Below you will find 13 films that contain oxygen, together with their ionisation energy and minimum direct gap. These numbers were calculated using Quantum ESPRESSO 7.5 and HSE06. Note for beginners: the structures were not relaxed with the same method. That step was done beforehand with r2SCAN.

\begin{tabular}{lrrrr}
\hline
crystal & crystal structure & film & ionisation energy (eV) & minimum direct gap (eV) \\
\hline
BaO(001) & rock salt & 8.4 Å & 3.84 & 3.0 \\
Sr2PdO3(010) & Immm & 4.0 Å & 4.26 & 2.1 \\
LaCuSO(100) & P4/nmm & 7.9 Å & 4.59 & 2.9 \\
ZrTiO4(001) & P2\_1 & 5.1 Å & 5.54 & 4.2 \\
YScO3(010) & P2\_1/m & 7.5 Å & 5.71 & 4.6 \\
LiScO2(001) & P4\_12\_12 & 8.2 Å & 5.95 & 4.6 \\
La2O3(0001) & P-3m1 & 6.2 Å & 6.48 & 5.2 \\
Al2O3(11-20) & R3m & 4.5 Å & 7.45 & 4.8 \\
TiO2(001) & Pbcn & 4.9 Å & 8.01 & 4.0 \\
CaSO4(001) & Cmcm & 3.5 Å & 8.03 & 7.0 \\
LaVO4(110) & I4\_1/amd & 5.3 Å & 8.16 & 4.8 \\
CaMoO4(001) & I4\_1/a & 5.7 Å & 8.45 & 5.1 \\
SiO2(0001) & P3\_221 & 9.1 Å & 9.55 & 5.5 \\
\hline
\end{tabular}

Of the crystals in the table, CaSO4(001) has the largest minimum direct gap, at 7.0 eV, and Sr2PdO3(010) has the smallest, at 2.1 eV. As a rule, crystals with a larger minimum direct gap also have a higher ionisation energy, though there are exceptions. Compare YScO3(010) with TiO2(001). Although YScO3(010) has the larger minimum direct gap of the two (4.6 eV and 4.0 eV), its ionisation energy of 5.71 eV is lower than the 8.01 eV of TiO2(001). La2O3(0001) and LaVO4(110) form another exception: La2O3(0001) has the larger minimum direct gap (5.2 eV against 4.8 eV), yet its ionisation energy of 6.48 eV is lower than that of LaVO4(110), which is 8.16 eV.